Computed Poisson's ratio and Debye temperature of crystals of space group P4/mmm that contain oxygen

The table below lists the Poisson's ratio and Debye temperature of 17 crystals of space group P4/mmm that contain oxygen, all calculated with LDA in VASP 6.6.1.

```json
[
  {"crystal": "BaHf2PbO6", "Poisson's ratio": 0.2700, "elastic Debye temperature (K)": 453.1},
  {"crystal": "TaAlPb2O6", "Poisson's ratio": 0.2608, "elastic Debye temperature (K)": 493.7},
  {"crystal": "SrNbSO2", "Poisson's ratio": 0.3048, "elastic Debye temperature (K)": 477.6},
  {"crystal": "BaNbSO2", "Poisson's ratio": 0.2855, "elastic Debye temperature (K)": 457.9},
  {"crystal": "Ba2ZrPbO6", "Poisson's ratio": 0.2640, "elastic Debye temperature (K)": 457.8},
  {"crystal": "BaCaSn2O6", "Poisson's ratio": 0.2721, "elastic Debye temperature (K)": 528.8},
  {"crystal": "BaCaHf2O6", "Poisson's ratio": 0.2805, "elastic Debye temperature (K)": 491.3},
  {"crystal": "K2TaNbO6", "Poisson's ratio": 0.2459, "elastic Debye temperature (K)": 663.0},
  {"crystal": "Ca2ZrPbO6", "Poisson's ratio": 0.3081, "elastic Debye temperature (K)": 488.9},
  {"crystal": "BaScO2F", "Poisson's ratio": 0.2523, "elastic Debye temperature (K)": 532.9},
  {"crystal": "BaGaO2F", "Poisson's ratio": 0.2557, "elastic Debye temperature (K)": 512.2},
  {"crystal": "BaSn2PbO6", "Poisson's ratio": 0.2636, "elastic Debye temperature (K)": 471.1},
  {"crystal": "Ba2HfPbO6", "Poisson's ratio": 0.2597, "elastic Debye temperature (K)": 440.9},
  {"crystal": "Ba3ZrHf2O9", "Poisson's ratio": 0.2483, "elastic Debye temperature (K)": 512.2},
  {"crystal": "NaInO", "Poisson's ratio": 0.2206, "elastic Debye temperature (K)": 368.8},
  {"crystal": "NbAlPb2O6", "Poisson's ratio": 0.2644, "elastic Debye temperature (K)": 516.0},
  {"crystal": "Sr2ZrPbO6", "Poisson's ratio": 0.2843, "elastic Debye temperature (K)": 474.4}
]
```

The Poisson's ratios range from 0.2206 for NaInO to 0.3081 for Ca2ZrPbO6. The Poisson's ratio and the Debye temperature appear to be unrelated for the crystals considered here. The series Ca2ZrPbO6 0.3081, Sr2ZrPbO6 0.2843, Ba2ZrPbO6 0.2640 shows the Poisson's ratio decreasing steadily as one element moves down its group.